# Results for crystals of space group F-43m that contain tungsten: Fermi velocity and formation energy

Calculations with PBEsol, carried out in Quantum ESPRESSO 7.5, provide the Fermi velocity and formation energy of the 6 crystals of space group F-43m that contain tungsten listed below. The values of mean atomic mass were taken from the formulas and are not outputs of the calculations.

```
crystal  mean Fermi velocity (×10⁵ m/s)  formation energy (eV/atom)  mean atomic mass (u)
TiNiCuW                             2.1                        0.14                    88
TiNiWMo                             2.8                       -0.05                    97
TaNbW2                              7.1                       -0.07                   160
TiNiRuW                             2.2                       -0.09                    98
TaRuWMo                             4.1                       -0.09                   140
TaW2Mo                              7.6                       -0.11                   161
```

A tendency is apparent: where the Fermi velocity is higher, the mean atomic mass is usually higher as well. This does not hold for TiNiWMo and TiNiRuW. The Fermi velocity is 2.8 ×10⁵ m/s for TiNiWMo and 2.2 ×10⁵ m/s for TiNiRuW, whereas the mean atomic mass is 97 u for TiNiWMo and 98 u for TiNiRuW, so that the mean atomic mass of TiNiWMo is lower.